Calculated density and volume per atom of crystals with the rock-salt structure that contain boron

This table holds calculated density and volume per atom for 6 crystals with the rock-salt structure that contain boron. The method was PBE, and the program was the unnamed code.

```
crystal  density (g/cm³)  volume per atom (Å³)
BP                   3.4                 10.08
GaB                  5.5                 12.10
BAs                  5.8                 12.28
AuB                 13.2                 13.06
BBi                  9.9                 18.36
GdB                  7.0                 19.90
```

In most cases, where the density is higher, the volume per atom is larger. The trend fails for AuB against GdB. Density: 13.2 g/cm³ and 7.0 g/cm³. Volume per atom: 13.06 Å³ and 19.90 Å³. The volume per atom of AuB is smaller despite the higher density.

Density depends on mass and volume per atom only. It equals the mean atomic mass over the volume per atom. In u and Å³, a factor of 1.6605 gives g/cm³. The volume per atom spans from 10.08 Å³ for BP to 19.90 Å³ for GdB. PBE tends to overestimate volumes slightly. As a result, densities are slightly underestimated.